For 12 crystals of space group C2/m, density and density of states near the Fermi level were calculated with PBEsol using SIESTA 5.4.2. The results are given below.

\begin{tabular}{lrr}
\hline
crystal & density (g/cm³) & DOS within 0.2 eV of the Fermi level (states/eV per atom) \\
\hline
TiTa2NbC4 & 10.59 & 0.3 \\
NiCu & 9.43 & 1.1 \\
CoCu & 9.36 & 0.8 \\
Hf3As4 & 9.27 & 0.2 \\
Ag3AuSn4 & 9.05 & 0.4 \\
In3Ag2 & 8.81 & 0.3 \\
OsSe4 & 7.77 & 0.4 \\
Sr2LaTaAs4 & 6.43 & 0.2 \\
Al5Tl2 & 6.18 & 0.4 \\
Al6CuRu2 & 5.70 & 0.2 \\
Na2GePbS4 & 4.37 & 0.4 \\
Mg2Al5 & 2.44 & 0.4 \\
\hline
\end{tabular}

Density ranges from 2.44 g/cm³ for Mg2Al5 to 10.59 g/cm³ for TiTa2NbC4. From these data, no systematic connection between density of states near the Fermi level and density can be stated. Splitting the table into the 3 crystals that contain aluminium and the remainder gives mean densities of 4.77 g/cm³ and 8.34 g/cm³, respectively.